## Computed change in volume per atom and distance to the site's neighbours of point defects in crystals that contain tantalum

The table lists change in volume per atom and distance to the site's neighbours for 18 point defects in crystals that contain tantalum. I calculated every value with MACE-MPA-0, running MACE.

```
crystal	crystal structure	defect	change in volume (%)	mean distance to neighbours (Å)
Hf4TaC5	I4/m	20% Cl	8.21	2.5209
TaP	WC type	25% Te, −1.2% biaxial strain in the (0001) plane	6.04	2.6585
HfTaC2	R-3m	12.5% Cl	4.91	2.4736
TaWMo2Si8	Pmmm	6.25% In	2.23	2.7138
Ti3Ta3Cu2Ru4	P-3m1	16.7% Sc	1.14	2.9111
ScTaH2	Pmmm	12.5% Bi, −0.75% biaxial strain in the (001) plane	1.05	2.8723
TaNbCo6	P4/mmm	Hf-doped, cell of 32 atoms	0.82	2.6224
HfTa2C3	I4/mmm	B-doped, cell of 30 atoms	0.79	2.2959
Ta	bcc	Hf-doped, cell of 32 atoms	0.63	2.9307
TaNbW2	P2/m	12.5% Zr	0.62	2.8410
TaWN2	Pmc2_1	6.25% C	0.32	2.2076
TaCo2	P6_3/mmc	4.17% Fe	0.11	2.3854
TiTa7C8	Pmmm	7.14% W	-0.30	2.2217
TiTa2C3	P-3m1	N-doped, cell of 24 atoms	-0.36	2.2237
CaTa2PbO6	I-42m	16.7% N	-0.44	1.9811
TaC	NiAs type	Mo-doped, cell of 36 atoms	-0.49	2.2740
YTaO4	C2/c	12.5% Ti	-1.34	2.3911
Ta2NiO6	P4_2/mnm	Al-doped, cell of 36 atoms	-1.77	1.9749
```

Where the change in volume per atom is larger, the distance to the site's neighbours tends to be larger too. Against this, Hf4TaC5 with 20% Cl has a larger change in volume per atom than Hf-doped Ta (8.21 % against 0.63 %), while its distance to the site's neighbours is smaller: 2.5209 Å against 2.9307 Å. On average, the change in volume per atom is 4.64 % for the 3 crystals that contain hafnium and 0.55 % for the others. Looking at change in volume per atom, Hf4TaC5 with 20% Cl comes out highest at 8.21 % and Al-doped Ta2NiO6 lowest at −1.77 %.